## Computed outward shift of the neighbours and maximum shift of a host atom across point defects in crystals that contain lead

For 16 point defects in crystals that contain lead, the outward shift of the neighbours and maximum shift of a host atom were calculated in VASP 6.6.1 at the r2SCAN level and are listed below.

```
crystal	crystal structure	defect	mean outward shift of neighbours (Å)	max. shift of a host atom (Å)
Pb2TeSe	P4mm	Se vacancy, cell of 31 atoms	-0.05	0.54
CaPdPb	P-62m	Ca-on-Pd antisite (next to 6 Ca and 3 Pb), cell of 27 atoms	0.18	0.49
TlPbI3	Cmcm	I vacancy (site 2 of 2), cell of 29 atoms	-0.11	0.36
NbPbO3	cubic perovskite	O vacancy, cell of 39 atoms	-0.07	0.33
Sn2Pb3S5	C2/m	Pb-on-S antisite (site 1 of 3), cell of 30 atoms	0.09	0.27
PbSnS2	Amm2	Pb-on-S antisite (5-fold site), cell of 24 atoms	0.07	0.17
NbAlPb2O6	P4/mmm	Pb-on-Al antisite, cell of 40 atoms	0.15	0.17
Si2PbC3	P3m1	C vacancy (site 3 of 6), cell of 35 atoms	0.09	0.17
Li3Pb	Fm-3m	Li vacancy (next to 8 Li), cell of 31 atoms	-0.14	0.14
Pb5Se3S2	C2/m	Pb-on-Se antisite (site 1 of 2), cell of 30 atoms	0.05	0.13
ZnPd6Pb	P4/mmm	Pd vacancy (site 2 of 2), cell of 31 atoms	-0.03	0.11
PbSe	rock salt	Pb-on-Se antisite, cell of 32 atoms	0.08	0.08
Pb3SeS2	P-3m1	Pb-on-Se antisite, cell of 36 atoms	0.07	0.08
SrYPb6	Fm-3m	Sr-on-Y antisite, cell of 32 atoms	0.08	0.08
Pb4Se3S	P4/mmm	Se-on-S antisite, cell of 32 atoms	0.05	0.06
Ni3Pb2S2	R-3m	Pb vacancy (8-fold site), cell of 27 atoms	0.04	0.05
```

There is no evident trend linking outward shift of the neighbours to maximum shift of a host atom in the data below. At the top of the maximum shift of a host atom range sits the Se vacancy in Pb2TeSe with 0.54 Å. At the bottom is the Pb vacancy in Ni3Pb2S2 with 0.05 Å.